**Crystals of space group I-4m2, calculated density, volume per atom and formation energy**

The table lists density, volume per atom and formation energy for 15 crystals of space group I-4m2, calculated with MACE-MPA-0 in MACE. The column of mean atomic mass follows directly from each formula.

| crystal | density (g/cm³) | volume per atom (Å³) | formation energy (eV/atom) | mean atomic mass (u) |
|---|---|---|---|---|
| HfTiO4 | 6.17 | 13.0 | -3.455 | 48 |
| ScTaSi2O8 | 5.28 | 10.8 | -3.095 | 34 |
| ZrTiSi2O8 | 4.19 | 10.7 | -3.078 | 27 |
| HfTiS4 | 4.48 | 21.9 | -1.277 | 59 |
| HfTiSe4 | 5.90 | 25.4 | -1.040 | 90 |
| TiMnN | 5.68 | 11.4 | -0.820 | 39 |
| ScGeSbS4 | 3.91 | 22.3 | -0.734 | 53 |
| ZnCd2SeS2 | 4.76 | 25.2 | -0.671 | 72 |
| LaGdSi4 | 5.55 | 20.4 | -0.628 | 68 |
| VMnN | 6.72 | 9.9 | -0.608 | 40 |
| TiMoC | 6.62 | 13.0 | -0.399 | 52 |
| RbAlH4 | 1.88 | 17.2 | -0.229 | 19 |
| TaAl2Cu | 8.10 | 15.3 | -0.151 | 75 |
| PtSiGe | 9.53 | 17.2 | -0.054 | 99 |
| AlGa2Bi3 | 6.71 | 32.7 | 0.028 | 132 |

The volume per atom is largest for AlGa2Bi3, at 32.7 Å³, and smallest for VMnN, at 9.9 Å³. The mean atomic mass is mostly higher where the volume per atom is larger. ScGeSbS4 and TaAl2Cu break the pattern. The volume per atom of ScGeSbS4 is larger (22.3 Å³ against 15.3 Å³), but its mean atomic mass is lower (53 u against 75 u). For the 3 crystals that contain oxygen, the mean volume per atom comes to 11.5 Å³. The remaining crystals give 19.3 Å³.

Calculations of this kind leave open whether all these crystals can be made. Some of them exist only on paper.